For 6 point defects in crystals that contain niobium, the density of states near the Fermi level and defect formation energy were calculated with LDA in VASP 6.6.1, and the table gathers the results.

```
crystal,crystal structure,defect,DOS within 0.4 eV of the Fermi level (states/eV per atom),defect formation energy (eV)
TaNbN2,Imm2,"Ta vacancy, cell of 31 atoms",0.2,3.9
Nb2GaC,P6_3/mmc,"Ga vacancy, cell of 31 atoms",0.4,2.9
Ti2NbN3,C2/m,"Nb vacancy, cell of 23 atoms",0.4,2.2
Ti3NbSi4,Pmmm,"Si vacancy (site 2 of 2), cell of 31 atoms",0.6,2.2
TaNbC2,P-6m2,"B interstitial, cell of 49 atoms",0.4,2.2
HfNbCN,R3m,"Nb-on-Hf antisite, cell of 28 atoms",0.3,1.2
```

- Of all the crystals listed, the Si vacancy in Ti3NbSi4 has the highest density of states near the Fermi level (0.6 states/eV per atom) and the Ta vacancy in TaNbN2 the lowest density of states near the Fermi level (0.2 states/eV per atom).
- Set against each other, the densities of states near the Fermi level and defect formation energies of these crystals scatter without a clear pattern.
- Averaged over the 3 crystals that contain nitrogen, the density of states near the Fermi level comes to 0.3 states/eV per atom. For the others it is 0.5 states/eV per atom.

The defects are neutral, and their energies refer to atoms exchanged with the pure elements.